Calculations with r2SCAN in the unnamed code gave the c-axis product of resistivity and mean free path, Drude plasma energy and volume per atom of 11 crystals of space group I4/mmm, which the table reports.

```
crystal  c-axis product of resistivity and mean free path (×10⁻¹⁶ Ω m²)  Drude plasma energy (eV)  volume per atom (Å³)
Zr2HfC3                                                          31.680                      3.11                  12.9
PtRhIr2                                                           4.256                      8.68                  14.3
CuAg2                                                             8.521                      8.85                  15.4
LaRu2P2                                                           9.155                      4.36                  17.8
Pt2Sn                                                             7.815                      7.62                  19.3
InPd3                                                             9.516                      5.89                  16.0
NbAu2                                                            13.348                      4.06                  17.5
Ru2Mo                                                             5.262                      7.75                  14.3
Pd3Sn                                                             8.064                      6.41                  16.0
Zr2TiN3                                                          16.526                      7.02                  11.3
RuMo2                                                             6.636                      7.36                  15.1
```

The c-axis product of resistivity and mean free path is largest for Zr2HfC3, at 31.680 ×10⁻¹⁶ Ω m², and smallest for PtRhIr2, at 4.256 ×10⁻¹⁶ Ω m². The Drude plasma energy and the c-axis product of resistivity and mean free path tend to move in opposite directions: where the Drude plasma energy is higher, the c-axis product of resistivity and mean free path is mostly smaller. Compared with RuMo2, CuAg2 has a higher Drude plasma energy (8.85 eV against 7.36 eV) but a c-axis product of resistivity and mean free path that is larger (8.521 ×10⁻¹⁶ Ω m² against 6.636 ×10⁻¹⁶ Ω m²). This pair runs against the tendency. The comparison of Zr2TiN3 with LaRu2P2 gives a further exception. Although the Drude plasma energy of Zr2TiN3 is higher (7.02 eV against 4.36 eV), its c-axis product of resistivity and mean free path is larger than that of LaRu2P2 (16.526 ×10⁻¹⁶ Ω m² against 9.155 ×10⁻¹⁶ Ω m²).